For 10 crystals of two elements, the table gives the mean nearest-neighbour distance, maximum zone-centre phonon frequency without LO shift and minimum direct gap that the unnamed code yields at the PBEsol level.

| crystal | structure | mean nearest-neighbour distance (Å) | max. phonon at Γ, no LO shift (cm⁻¹) | minimum direct gap (eV) |
|---|---|---|---|---|
| Sn3N4 | I-43d | 2.0583 | 700.3 | 0.3 |
| FeP2 | Pnnm | 2.2140 | 494.8 | 0.7 |
| Si7Ge | P3m1 | 2.3576 | 496.9 | 0.8 |
| Cu2S | P4_32_12 | 2.2627 | 340.8 | 1.0 |
| CdS | wurtzite | 2.5209 | 295.2 | 1.1 |
| SnO2 | C2/m | 1.9964 | 855.4 | 1.1 |
| SrTe | rock salt | 3.3035 | 119.5 | 2.3 |
| CaI2 | Pnnm | 3.0883 | 193.7 | 3.3 |
| ZrO2 | rutile | 2.0974 | 767.7 | 3.6 |
| KCl | rock salt | 3.1219 | 138.3 | 5.1 |

The maximum zone-centre phonon frequency without LO shift reaches its maximum for SnO2 (855.4 cm⁻¹) and its minimum for SrTe (119.5 cm⁻¹). A larger mean nearest-neighbour distance tends to go with a lower maximum zone-centre phonon frequency without LO shift in this set. An exception is Si7Ge, whose mean nearest-neighbour distance of 2.3576 Å is larger than that of FeP2 (2.2140 Å), while its maximum zone-centre phonon frequency without LO shift, 496.9 cm⁻¹, is higher than that of FeP2, 494.8 cm⁻¹.